The table lists the effective electron mass, formation energy and mean nearest-neighbour distance of 6 crystals of two elements, calculated with HSE06 in VASP.

```
crystal  structure  electron mass (mₑ)  formation energy (eV/atom)  mean nearest-neighbour distance (Å)
GeTe2     P4_12_12                 0.5                       0.005                               2.5794
TiO2      P6_3/mmc                 1.0                      −3.200                               1.8010
HfO2        P2_1/c                 1.3                      −3.757                               2.0648
ZnTe        P6_422                 0.1                      −0.450                               2.6959
SnO2      P6_3/mmc                 0.3                      −1.295                               1.9062
SnS2         Fd-3m                 0.4                      −0.407                               2.5648
```

In this set, HfO2 has the lowest formation energy, −3.757 eV/atom, and GeTe2 the highest, 0.005 eV/atom. In general, the mean nearest-neighbour distance is larger where the formation energy is higher. The tendency fails for GeTe2 and ZnTe. Although GeTe2 has the higher formation energy, 0.005 eV/atom against −0.450 eV/atom, its mean nearest-neighbour distance of 2.5794 Å is smaller than the 2.6959 Å of ZnTe. Averaged over the 3 crystals that contain oxygen, the formation energy is −2.751 eV/atom, compared with −0.284 eV/atom for the rest.